### Outward shift of the neighbours and maximum shift of a host atom of point defects in crystals that contain aluminium

The table below lists the outward shift of the neighbours and maximum shift of a host atom of 6 point defects in crystals that contain aluminium, all calculated with PET-OMat-S+D3(BJ) in UPET.

```
crystal    crystal structure                                                      defect  mean outward shift of neighbours (Å)  max. shift of a host atom (Å)
Al5InN6                 P3m1                   N vacancy (site 3 of 6), cell of 47 atoms                                   0.0                          0.039
Al2GaInN4              P-42m                                In vacancy, cell of 63 atoms                                   0.0                          0.062
Y2Sc2AlN5                 Cm            Al-on-Y antisite (site 1 of 2), cell of 30 atoms                                  −0.1                          0.169
GaAlP2                   R3m  Al-on-P antisite (next to 1 Al and 3 Ga), cell of 28 atoms                                   0.1                          0.178
AlInSe2                   Cm           Al-on-In antisite (site 1 of 3), cell of 36 atoms                                  −0.2                          0.259
ZnAl4CdO8              F-43m                         Cd-on-Al antisite, cell of 28 atoms                                   0.2                          0.327
```

The outward shift of the neighbours spans from −0.2 Å for the Al-on-In antisite in AlInSe2 to 0.2 Å for the Cd-on-Al antisite in ZnAl4CdO8. We see no clear link between the maximum shift of a host atom and the outward shift of the neighbours among these crystals. The 3 crystals that contain indium have a mean outward shift of the neighbours of −0.1 Å, the others one of 0.1 Å.